Calculated change in volume per atom, substitution energy and gap between filled and empty levels of point defects in crystals that contain tantalum

Calculations with r2SCAN+D3(BJ) in the unnamed code provided the change in volume per atom, substitution energy and gap between filled and empty levels of 7 point defects in crystals that contain tantalum, which are presented in the following table.

\begin{tabular}{lrrrrr}
\hline
crystal & crystal structure & defect & change in volume (\%) & substitution energy (eV) & gap between filled and empty levels (eV) \\
\hline
LiTaO3 & R3c & Ru-doped, cell of 40 atoms & 0.5 & 5.894 & 0.0 \\
Ta2O5 & Cmmm & Re-doped, cell of 28 atoms & -0.6 & 5.799 & 0.0 \\
Li7TaO6 & R3 & Se-doped, cell of 56 atoms & 4.4 & 4.421 & 3.9 \\
Ba2ScTaO6 & P4/mmm & Cl-doped, cell of 40 atoms & 2.7 & 3.642 & 0.0 \\
CaTa4O11 & P6\_322 & V-doped, cell of 32 atoms & -1.3 & 2.809 & 2.4 \\
Ta2VO6 & P4\_2/mnm & F-doped, cell of 36 atoms & 0.4 & 0.790 & 0.3 \\
K2TaSbO6 & Fm-3m & F-doped, cell of 40 atoms & 2.5 & 0.669 & 0.0 \\
\hline
\end{tabular}

Among the crystals in the table, Se-doped Li7TaO6 has the largest change in volume per atom, at 4.4 %, and V-doped CaTa4O11 has the smallest change in volume per atom, at −1.3 %. For the crystals listed, substitution energy and change in volume per atom appear to be unrelated, at least in any clear way.

The defects considered carry no charge. Their energies are stated for atoms exchanged with the pure elements.